Calculated density of states near the Fermi level and maximum atomic spin moment of antimony-doped crystals

Calculated values of the density of states near the Fermi level and maximum atomic spin moment are presented for 10 antimony-doped crystals. The calculations were carried out with GPAW at the PBEsol level.

```
crystal   crystal structure                             defect  DOS within 0.4 eV of the Fermi level (states/eV per atom)  max. spin moment of an atom (μB)
CoRuSi                P-62m         Sb-doped, cell of 27 atoms                                                      1.097                              1.31
FeCo              CsCl type         Sb-doped, cell of 32 atoms                                                      0.994                              2.66
Mn2P                  P-62m         Sb-doped, cell of 27 atoms                                                      0.928                              2.69
ZrNi4Sn               F-43m         Sb-doped, cell of 24 atoms                                                      0.847                              0.12
TiVTe4                    –  Sb-doped, sheet, cell of 36 atoms                                                      0.639                              1.27
Co3Sn2S2               R-3m         Sb-doped, cell of 28 atoms                                                      0.575                              0.35
Ca3VAs2C              P-6m2         Sb-doped, cell of 28 atoms                                                      0.549                              1.49
Ga2FeS4                   –  Sb-doped, sheet, cell of 28 atoms                                                      0.382                              3.03
Ba2CoWO6              Fm-3m         Sb-doped, cell of 40 atoms                                                      0.253                              2.36
MnO2               P4_2/mnm         Sb-doped, cell of 24 atoms                                                      0.190                              2.54
```

The largest maximum atomic spin moment in the table belongs to Sb-doped Ga2FeS4 (3.03 μB), and the smallest to Sb-doped ZrNi4Sn (0.12 μB). For the crystals listed, knowledge of the maximum atomic spin moment gives little indication of the density of states near the Fermi level.